**Electron affinity and band gap of films with (11-20) faces**

Calculated data: electron affinity and band gap of 12 films with (11-20) faces. Method: vdW-DF. Program: SIESTA 5.4.2. The calculations use structures relaxed beforehand with PBEsol.

```
crystal	crystal structure	film	electron affinity (eV)	band gap (eV)
NaInSe2(11-20)	R-3m	4.0 Å	3.30	2.4
GaAlN2(11-20)	P3m1	7.9 Å	3.45	2.3
ZnGeO3(11-20)	R-3	7.5 Å	5.06	2.1
AlGaO3(11-20)	R3c	4.9 Å	4.84	2.1
MgZn3O4(11-20)	P3m1	8.1 Å	3.68	2.1
AlInO3(11-20)	R3c	7.7 Å	4.79	1.9
Na3LiS4(11-20)	P-6m2	4.3 Å	1.94	1.8
InGaZnO4(11-20)	R3m	8.3 Å	4.65	1.6
GaAlP2(11-20)	–	8 Å, P at the surface	4.18	1.4
AlGaAsP(11-20)	–	8 Å, As at the surface	4.05	1.2
K4PdPt(11-20)	R-3m	5.4 Å	1.14	1.0
B2PN(11-20)	R3m	7.2 Å	4.78	0.4
```

Sorting by electron affinity does not put the band gap in any clear order. Compare AlInO3(11-20) with B2PN(11-20). Electron affinity: 4.79 eV and 4.78 eV, nearly the same. Band gap: 1.9 eV and 0.4 eV, clearly different.